The maximum atomic spin moment and volume per atom of crystals that contain chromium

For 9 crystals that contain chromium, the maximum atomic spin moment and volume per atom were calculated with PBE using VASP 6.6.1, and the results are given in the following table. The column of mean atomic mass followed from the formula alone and was not part of the calculated results.

```
crystal              mean atomic mass (u)  max. spin moment of an atom (μB)  volume per atom (Å³)
CrW3P8 (Cm)                            71                               0.0                 14.34
YCrB2 (P6_3/mmc)                       41                               0.0                 13.23
Zr2CrFe3 (Amm2)                        67                               1.9                 14.50
ScCrGe (Pnma)                          57                               2.0                 16.86
Nb8Cr2Si3Sn3 (Fmm2)                    80                               2.1                 17.28
SrCr2As2 (I4/mmm)                      68                               2.5                 20.20
Cr4MoN5 (R-3m)                         37                               2.6                  9.22
Cr3Ni2Ge (I-42d)                       58                               2.7                 12.91
CrAgAu (Cmcm)                         119                               3.6                 17.08
```

Across these crystals, the mean atomic mass varied without any evident pattern with respect to the maximum atomic spin moment.